### Calculated maximum zone-centre phonon frequency without LO shift, effective electron mass, Debye temperature and longitudinal speed of sound for crystals that contain scandium

I calculated the maximum zone-centre phonon frequency without LO shift, effective electron mass, Debye temperature and longitudinal speed of sound of 9 crystals that contain scandium with LDA in Quantum ESPRESSO 7.5, and the results are in the table below. Keep in mind that these calculations say nothing about whether each crystal can actually be made. Some of them are known only on paper.

```
crystal                max. phonon at Γ, no LO shift (cm⁻¹)  electron mass (mₑ)  elastic Debye temperature (K)  longitudinal speed of sound (km/s)
ScInCu2O4 (P-3m1)                                     763.5                 0.5                         399.70                                6.13
ScAlGa2N4 (Cmmm)                                      701.0                 0.2                         814.40                                8.80
ScInN2 (P-4m2)                                        604.1                 0.3                         397.16                                6.24
Sc2Al3GaN6 (P3m1)                                     777.5                 0.5                         920.34                                9.84
ScNiAs (half-Heusler)                                 278.1                 1.0                         469.51                                6.21
ScAlIn2N4 (Cmmm)                                      661.8                 0.3                         636.81                                7.50
ScInO3 (R3c)                                          636.7                 0.4                         520.15                                6.96
Sc2AlInN4 (P2/m)                                      693.8                 0.5                         742.09                                8.52
ScInN2 (C2/m)                                         595.9                 0.4                         615.92                                7.35
```

Of all the crystals here, Sc2Al3GaN6 has the highest Debye temperature (920.34 K), while ScInN2 (P-4m2) has the lowest (397.16 K). There is a general tendency for the longitudinal speed of sound and the Debye temperature to rise together, though not in every case. ScInN2 (P-4m2) and ScInCu2O4 go against this. The longitudinal speed of sound of ScInN2 (P-4m2) is higher (6.24 km/s against 6.13 km/s), but its Debye temperature is lower than that of ScInCu2O4 (397.16 K against 399.70 K).